**Crystals that contain phosphorus: density, formation energy and mean nearest-neighbour distance**

Each row holds one of 14 crystals that contain phosphorus. The columns give the density, formation energy and mean nearest-neighbour distance, calculated with PBEsol in the unnamed code.

| crystal | structure | density (g/cm³) | formation energy (eV/atom) | mean nearest-neighbour distance (Å) |
|---|---|---|---|---|
| Hf4BiAsP2 | P-6m2 | 11.294 | -1.0746 | 2.6195 |
| LuNi4P2 | P4_2/mnm | 9.173 | -0.9083 | 2.3294 |
| SmCoPF | P4/nmm | 7.325 | -2.0922 | 2.3208 |
| La3PTe2 | I4/mmm | 6.348 | -1.6061 | 2.9981 |
| LaCuPO | P4/nmm | 6.296 | -1.8292 | 2.3383 |
| In3As2P | Pmm2 | 5.336 | -0.1936 | 2.5871 |
| In5Sb2P3 | R3m | 5.234 | -0.1015 | 2.6145 |
| Cs2AgPBr6 | P4/mmm | 4.831 | -1.0634 | 2.8144 |
| GaIn5P6 | P31m | 4.703 | -0.2314 | 2.4648 |
| AlGaIn2AsP3 | P1 | 4.394 | -0.3098 | 2.4208 |
| ZnSiAsP | I2_12_12_1 | 4.149 | -0.2389 | 2.3128 |
| NaSnP | P4/nmm | 3.641 | -0.0813 | 2.7663 |
| ScPSe2S2 | C2 | 3.453 | -0.7698 | 2.1764 |
| Ca3GeP | Pm-3m | 2.469 | -0.5874 | 2.8801 |

The largest mean nearest-neighbour distance in the table belongs to La3PTe2, at 2.9981 Å. The smallest belongs to ScPSe2S2, at 2.1764 Å. These data show no clear dependence of the formation energy on the mean nearest-neighbour distance. LuNi4P2 and SmCoPF have nearly the same mean nearest-neighbour distance, at 2.3294 Å and 2.3208 Å. Their values of the formation energy differ clearly, at -0.9083 eV/atom and -2.0922 eV/atom.